Table of bulk modulus and transverse speed of sound for crystals of space group P6_3mc that contain oxygen

The bulk modulus and transverse speed of sound shown here for 6 crystals of space group P6_3mc that contain oxygen come from PBEsol calculations run in the unnamed code.

| crystal | bulk modulus (GPa) | transverse speed of sound (km/s) |
|---|---|---|
| CaInAsO | 59.76 | 2.48 |
| CaAlAsO | 71.72 | 3.46 |
| YInCO | 135.59 | 3.37 |
| YScCO | 142.28 | 3.82 |
| CaHgSO | 69.45 | 1.81 |
| Mg2Pt3O8 | 138.11 | 2.56 |

As a rule, a higher transverse speed of sound goes with a higher bulk modulus in this table, though not in every case. One exception is CaAlAsO: its transverse speed of sound is higher than that of Mg2Pt3O8 (3.46 km/s against 2.56 km/s), yet its bulk modulus is lower (71.72 GPa against 138.11 GPa).

Bulk modulus ranges from 59.76 GPa for CaInAsO to 142.28 GPa for YScCO. Bulk modulus averages 66.98 GPa among the 3 crystals that contain calcium and 138.66 GPa among the others. Whether every crystal listed here can actually be made is not settled by these calculations. Some are known only on paper.